Point defects in crystals that contain aluminium, computed substitution energy and density of states near the Fermi level

For 12 point defects in crystals that contain aluminium, substitution energy and density of states near the Fermi level were calculated with PBE, using CP2K. The results are tabulated below.

```
crystal    crystal structure                                                                 defect  substitution energy (eV)  DOS within 0.4 eV of the Fermi level (states/eV per atom)
Al3Pt2                 P-3m1                                             Ga-doped, cell of 30 atoms                       0.7                                                       0.19
Al3GaPN3                P3m1                                             In-doped, cell of 32 atoms                       2.6                                                       0.09
Al2NiRu               P4/mmm                                             Ir-doped, cell of 32 atoms                      -0.6                                                       0.34
BaAlGe                 P-6m2  Ga-doped, +2.25% biaxial strain in the (0001) plane, cell of 24 atoms                      -0.2                                                       0.51
ScAl2P3                P-6m2                                              C-doped, cell of 24 atoms                       2.7                                                       0.29
ZrHfAl4C5                R3m                                             Hg-doped, cell of 33 atoms                       5.5                                                       0.20
AlW2N               P6_3/mmc                                              O-doped, cell of 32 atoms                      -0.4                                                       0.58
ZnAl3             Cu3Au type                                             Ni-doped, cell of 32 atoms                      -0.8                                                       0.39
Li3Al2Pd3               Pmm2                                             Ag-doped, cell of 32 atoms                       0.7                                                       0.40
AlInBAs3                P3m1                                             Hg-doped, cell of 24 atoms                       0.7                                                       0.11
TiTaAl6               P4/mmm                                             Pb-doped, cell of 32 atoms                       2.5                                                       0.30
ZnAl4Pd                 I222    Ga-doped, −1.2% biaxial strain in the (100) plane, cell of 24 atoms                       0.1                                                       0.33
```

A higher density of states near the Fermi level generally goes with a lower substitution energy, though not in every case. An exception: C-doped ScAl2P3 has a higher density of states near the Fermi level than Hg-doped AlInBAs3 (0.29 states/eV per atom, 0.11 states/eV per atom), while its substitution energy of 2.7 eV is higher than the 0.7 eV of Hg-doped AlInBAs3. The same break in the trend shows for Ga-doped BaAlGe and Ir-doped Al2NiRu. The density of states near the Fermi level of Ga-doped BaAlGe is higher, 0.51 states/eV per atom against 0.34 states/eV per atom, while its substitution energy (-0.2 eV) is higher than that of Ir-doped Al2NiRu (-0.6 eV). Substitution energy ranges from -0.8 eV for Ni-doped ZnAl3 to 5.5 eV for Hg-doped ZrHfAl4C5.

All defects are neutral. Their energies refer to atoms exchanged with the pure elements.